# Overview of band gaps for crystals that contain sulfur

I've put the band gaps of 13 crystals that contain sulfur into the table below. The figures come from HSE06@PBE calculations run in GPAW. I should mention that the crystal structures were relaxed beforehand with PBEsol, not with the method used here. The mean atomic mass isn't a calculated result, of course: it follows directly from the formula.

| crystal | band gap (eV) | mean atomic mass (u) |
|---|---|---|
| Mg4Se3S (Pm) | 3.73 | 45.8 |
| MgZn5S6 (R3) | 3.56 | 45.3 |
| ZnS (zinc blende) | 3.41 | 48.7 |
| Na2Li2SO (R-3m) | 2.90 | 18.0 |
| Mg3HgS4 (P-4m2) | 2.86 | 50.2 |
| LiZnInS2 (I-4m2) | 2.12 | 50.3 |
| BeS2 (Cccm) | 2.06 | 24.4 |
| Zn2CdHgS4 (P1) | 2.03 | 71.5 |
| Ga4TeSeS2 (Pm) | 1.96 | 68.7 |
| MgCd2Te2S (I-4m2) | 1.92 | 89.4 |
| KHgS (C2/m) | 1.69 | 90.6 |
| HfSnS4 (Imma) | 1.19 | 70.9 |
| Ge3Sn3Te3Se2S (Cm) | 0.29 | 95.6 |

The band gap ranges from 0.29 eV for Ge3Sn3Te3Se2S up to 3.73 eV for Mg4Se3S. On the whole, crystals with a higher mean atomic mass have a smaller band gap, though not without exceptions. The trend breaks down for Mg4Se3S and Na2Li2SO. Although Mg4Se3S has the higher mean atomic mass of the two (45.8 u and 18.0 u), its band gap is larger than that of Na2Li2SO (3.73 eV and 2.90 eV). The same happens with ZnS and BeS2. ZnS has the higher mean atomic mass, at 48.7 u compared with 24.4 u, and yet its band gap is larger, at 3.41 eV compared with 2.06 eV for BeS2. The 3 crystals that contain tellurium have a mean band gap of 1.39 eV, compared with 2.56 eV for the rest.